## Crystals that contain carbon: minimum direct gaps

We calculate the minimum direct gaps of 14 crystals that contain carbon with G0W0@PBE in VASP 6.6.1 and collect the values in the table below. A relaxation with PBEsol provides the crystal structures used here. The mean atomic mass does not come from the calculations. It follows from the formula.

| crystal | minimum direct gap (eV) | mean atomic mass (u) |
|---|---|---|
| Rb2PtC2 (P-3m1) | 1.50 | 78.0 |
| BPC2 (Pmm2) | 1.69 | 16.5 |
| Cu2CN2 (I4/mmm) | 1.87 | 33.4 |
| MgCN2 (R-3m) | 6.61 | 16.1 |
| Li2CN2 (I4/mmm) | 5.91 | 10.8 |
| LiAlC (P6_3/mmc) | 2.80 | 15.3 |
| HfSiC2 (P6_3mc) | 1.45 | 57.6 |
| ZrSiC2 (P3m1) | 1.60 | 35.8 |
| CuTeCN (R3m) | 2.38 | 54.3 |
| BC2N (P222_1) | 3.56 | 12.2 |
| MgScGaC2 (P-4m2) | 0.89 | 32.6 |
| SiPbC2 (P-4m2) | 1.78 | 64.8 |
| SnCO4 (C2) | 3.27 | 32.5 |
| Si3SnC4 (Pmm2) | 1.96 | 31.4 |

The minimum direct gap and the mean atomic mass largely move in opposite directions. SiPbC2 and MgScGaC2 go against this tendency: SiPbC2 has the larger minimum direct gap (1.78 eV against 0.89 eV), yet its mean atomic mass is higher (64.8 u against 32.6 u). The mean minimum direct gap is 4.07 eV for the 5 crystals that contain nitrogen and 1.88 eV for all others. MgCN2 has the largest minimum direct gap in the table, 6.61 eV, and MgScGaC2 the smallest, 0.89 eV.